Point defects in crystals that contain strontium and their calculated maximum gap near the Fermi level and maximum shift of a host atom

The table below lists the maximum gap near the Fermi level and maximum shift of a host atom of 14 point defects in crystals that contain strontium, all calculated with PBE in VASP.

| crystal | crystal structure | defect | max. gap near the Fermi level (eV) | max. shift of a host atom (Å) |
|---|---|---|---|---|
| BaSrSb4O12 | P2/m | Sb vacancy (site 2 of 2), cell of 35 atoms | 1.688 | 0.55 |
| Sr2H3I | P-3m1 | I vacancy, cell of 23 atoms | 0.266 | 0.02 |
| Sr2ZrHfO6 | P4/mbm | Zr-on-Hf antisite, cell of 40 atoms | 3.775 | 0.02 |
| BaSrCd4As4 | P-3m1 | Ba-on-Cd antisite (site 1 of 2), cell of 30 atoms | 0.286 | 0.25 |
| Ba2SrSn3O9 | P-3m1 | Sn vacancy (site 1 of 2), cell of 29 atoms | 0.978 | 0.23 |
| Sr2HfTiO6 | I4/m | Sr-on-Ti antisite, cell of 40 atoms | 2.658 | 0.69 |
| SrMg2Sb2 | P-3m1 | Sr vacancy, cell of 29 atoms | 1.014 | 0.08 |
| Sr2MgMoO6 | I4/m | Sr-on-Mg antisite, cell of 40 atoms | 2.151 | 0.33 |
| Sr2TiO4 | Fmmm | Ti vacancy, −2% biaxial strain in the (110) plane, cell of 34 atoms | 2.548 | 0.21 |
| BaSrTi2O6 | R3m | Ba interstitial, cell of 31 atoms | 1.976 | 1.42 |
| Sr3P2O8 | R-3m | P vacancy, cell of 51 atoms | 2.374 | 1.46 |
| Sr4Se3S | Pm-3m | S interstitial, cell of 33 atoms | 2.244 | 1.01 |
| SrTiO3 | P4mm | Li interstitial, cell of 41 atoms | 1.959 | 0.42 |
| NaSrIn3P4 | P-43m | In interstitial, cell of 37 atoms | 0.257 | 1.64 |

Although the maximum gap near the Fermi level of the Ba interstitial in BaSrTi2O6 (1.976 eV) is almost equal to that of the Li interstitial in SrTiO3 (1.959 eV), their maximum shifts of a host atom differ markedly, at 1.42 Å and 0.42 Å. The maximum gap near the Fermi level and the maximum shift of a host atom show no clear relation to each other in this table.